These 12 crystals that contain arsenic are listed with their effective hole mass, band gap and mean nearest-neighbour distance, which we calculated with r2SCAN+D3(BJ) in VASP. Unlike the other columns, the mean atomic mass is fixed by the formula rather than calculated.

```json
[
  {"crystal": "BiAsTe2Se", "structure": "R3m", "mean atomic mass (u)": 124, "hole mass (mₑ)": 0.26, "band gap (eV)": 0.426, "mean nearest-neighbour distance (Å)": 2.917},
  {"crystal": "WAsBr", "structure": "P6_3mc", "mean atomic mass (u)": 113, "hole mass (mₑ)": 2.07, "band gap (eV)": 0.790, "mean nearest-neighbour distance (Å)": 2.566},
  {"crystal": "Sb5As3Se12", "structure": "Pm", "mean atomic mass (u)": 89, "hole mass (mₑ)": 0.76, "band gap (eV)": 0.760, "mean nearest-neighbour distance (Å)": 2.551},
  {"crystal": "Al4SbAs3", "structure": "P-43m", "mean atomic mass (u)": 57, "hole mass (mₑ)": 0.24, "band gap (eV)": 1.069, "mean nearest-neighbour distance (Å)": 2.488},
  {"crystal": "AlAs", "structure": "zinc blende", "mean atomic mass (u)": 51, "hole mass (mₑ)": 0.27, "band gap (eV)": 1.785, "mean nearest-neighbour distance (Å)": 2.447},
  {"crystal": "Al3Ga2As5", "structure": "I-4m2", "mean atomic mass (u)": 60, "hole mass (mₑ)": 0.22, "band gap (eV)": 1.649, "mean nearest-neighbour distance (Å)": 2.444},
  {"crystal": "GaAs", "structure": "zinc blende", "mean atomic mass (u)": 72, "hole mass (mₑ)": 0.12, "band gap (eV)": 1.052, "mean nearest-neighbour distance (Å)": 2.442},
  {"crystal": "Al3Ga3Sb2As3P", "structure": "P31m", "mean atomic mass (u)": 66, "hole mass (mₑ)": 0.22, "band gap (eV)": 1.237, "mean nearest-neighbour distance (Å)": 2.442},
  {"crystal": "As2Se3", "structure": "Pnma", "mean atomic mass (u)": 77, "hole mass (mₑ)": 0.77, "band gap (eV)": 0.884, "mean nearest-neighbour distance (Å)": 2.424},
  {"crystal": "BAs", "structure": "zinc blende", "mean atomic mass (u)": 43, "hole mass (mₑ)": 0.22, "band gap (eV)": 1.363, "mean nearest-neighbour distance (Å)": 2.064},
  {"crystal": "CaSbAsO6", "structure": "P312", "mean atomic mass (u)": 37, "hole mass (mₑ)": 3.45, "band gap (eV)": 3.889, "mean nearest-neighbour distance (Å)": 1.919},
  {"crystal": "AsPO4", "structure": "Pnma", "mean atomic mass (u)": 28, "hole mass (mₑ)": 3.46, "band gap (eV)": 5.422, "mean nearest-neighbour distance (Å)": 1.576}
]
```

Sorting by band gap does not put the effective hole mass in any recognisable order. Looking at effective hole mass, the range runs from 0.12 mₑ for GaAs up to 3.46 mₑ for AsPO4.

Down one group, BAs 0.22 mₑ, AlAs 0.27 mₑ, GaAs 0.12 mₑ, the effective hole mass goes up at some steps and down at others. The mean effective hole mass is 0.24 mₑ for the 4 crystals that contain aluminium and 1.39 mₑ for all the others.